## Results for crystals of space group Pmmm that contain tungsten: lattice parameter a and minimum optical phonon frequency

For 9 crystals of space group Pmmm that contain tungsten, the lattice parameter a and minimum optical phonon frequency were calculated with PET-OMat-S in UPET. The results are given in the following table.

\begin{tabular}{lrr}
\hline
crystal & a (Å) & min. optical phonon at Γ (cm⁻¹) \\
\hline
NbWO5 & 3.8876 & -111.8 \\
ZrTi2WSi4 & 3.5734 & -100.9 \\
W2SiGe & 3.2689 & -130.4 \\
Hf2RuWN4 & 3.1521 & -133.9 \\
TaRu2W & 2.9249 & 62.8 \\
NiIrW2 & 2.7396 & 86.6 \\
TiAl2W & 2.7376 & -70.0 \\
NiPtW2 & 2.6982 & 76.1 \\
CoNiW2 & 2.6693 & 73.5 \\
\hline
\end{tabular}

A tendency is apparent: where the minimum optical phonon frequency is higher, the lattice parameter a is usually smaller. The tendency is not followed by NbWO5 and Hf2RuWN4. Here NbWO5 has the higher minimum optical phonon frequency, -111.8 cm⁻¹ compared with -133.9 cm⁻¹, while its lattice parameter a of 3.8876 Å is larger than the value of 3.1521 Å for Hf2RuWN4. Averaged over the 3 crystals that contain nickel, the minimum optical phonon frequency is 78.7 cm⁻¹. For the others, the average is -80.7 cm⁻¹. Negative values in the phonon frequency table should be read as imaginary frequencies. Their presence means that the structure, as given, is not stable.